## Ionisation energy, band gap and surface energy computed for a set of films that contain tantalum

The table below lists the ionisation energy, band gap and surface energy of 7 films that contain tantalum, all calculated with PBEsol in SIESTA.

<table>
<tr><th>crystal</th><th>crystal structure</th><th>film</th><th>ionisation energy (eV)</th><th>band gap (eV)</th><th>surface energy (J/m²)</th></tr>
<tr><td>YTaO4(001)</td><td>P2_1</td><td>10.6 Å</td><td>3.4</td><td>3.07</td><td>1.979</td></tr>
<tr><td>Ta2O5(001)</td><td>C2/c</td><td>8.0 Å</td><td>8.2</td><td>2.90</td><td>1.694</td></tr>
<tr><td>TaAlO4(001)</td><td>P2/c</td><td>4.9 Å</td><td>6.7</td><td>2.64</td><td>1.592</td></tr>
<tr><td>NaTaO3(001)</td><td>Pnma</td><td>8.2 Å</td><td>6.0</td><td>2.23</td><td>1.324</td></tr>
<tr><td>TaAgO3(11-20)</td><td>R-3c</td><td>8.2 Å</td><td>5.9</td><td>1.79</td><td>1.268</td></tr>
<tr><td>TaCuS3(001)</td><td>Pnma</td><td>5.8 Å</td><td>5.5</td><td>0.41</td><td>0.250</td></tr>
<tr><td>TaAgS3(001)</td><td>Pnma</td><td>18.4 Å</td><td>5.8</td><td>0.43</td><td>0.203</td></tr>
</table>

Where the band gap is larger, the surface energy is usually higher too. An exception to watch for is TaAgS3(001). Its band gap of 0.43 eV is above the 0.41 eV of TaCuS3(001), and still its surface energy (0.203 J/m²) is lower than that of TaCuS3(001) (0.250 J/m²). The largest band gap belongs to YTaO4(001), with 3.07 eV, and the smallest band gap to TaCuS3(001), with 0.41 eV.